The table lists the Fermi velocity, density and volume per atom of 6 crystals that contain tin, calculated with PBE+D3(BJ) in Quantum ESPRESSO.

| crystal | structure | mean Fermi velocity (×10⁵ m/s) | density (g/cm³) | volume per atom (Å³) |
|---|---|---|---|---|
| SnSbF | P-6m2 | 7.0 | 7.03 | 20.4 |
| AuSn | NiAs type | 11.4 | 11.43 | 22.9 |
| SnAs | rock salt | 15.0 | 6.87 | 23.4 |
| SnSbCl | P3m1 | 3.2 | 5.10 | 29.9 |
| SnBiBr | P3m1 | 3.7 | 6.77 | 33.3 |
| GeSn2Pb | Pmm2 | 6.1 | 6.33 | 33.9 |

SnAs has the highest Fermi velocity (15.0 ×10⁵ m/s) and SnSbCl the lowest (3.2 ×10⁵ m/s). There is a tendency for the density to be higher in crystals whose Fermi velocity is higher. One exception is SnAs. Its Fermi velocity is higher than that of SnSbF (15.0 ×10⁵ m/s against 7.0 ×10⁵ m/s), but its density, 6.87 g/cm³, is lower than that of SnSbF, 7.03 g/cm³.